Below are the maximum shift of a host atom and maximum gap near the Fermi level for 6 lithium interstitials in crystals that contain carbon. All values come from GFN1-xTB calculations that I ran in tblite 0.8.0.

```
crystal  crystal structure                                                                       defect  max. shift of a host atom (Å)  max. gap near the Fermi level (eV)
C                  diamond                                            Li interstitial, cell of 33 atoms                           0.11                               5.794
GeC7                 P-43m                                            Li interstitial, cell of 33 atoms                           0.18                               3.615
GeC3                 P-4m2                                            Li interstitial, cell of 33 atoms                           0.15                               2.787
SiC               wurtzite  Li interstitial, +1.5% biaxial strain in the (0001) plane, cell of 37 atoms                           0.09                               2.494
Si7SnC8                 Pm                                            Li interstitial, cell of 33 atoms                           0.09                               2.058
Si4SnC5               P3m1                                            Li interstitial, cell of 31 atoms                           0.09                               1.640
```

I see a tendency for the maximum gap near the Fermi level to follow the maximum shift of a host atom: where the maximum shift of a host atom is larger, the maximum gap near the Fermi level is mostly larger too. One exception is the Li interstitial in GeC7: its maximum shift of a host atom is larger than that of the Li interstitial in C (0.18 Å against 0.11 Å), yet its maximum gap near the Fermi level is smaller (3.615 eV against 5.794 eV). Averaged over the 3 crystals that contain silicon, the maximum gap near the Fermi level is 2.064 eV, against 4.065 eV for the rest.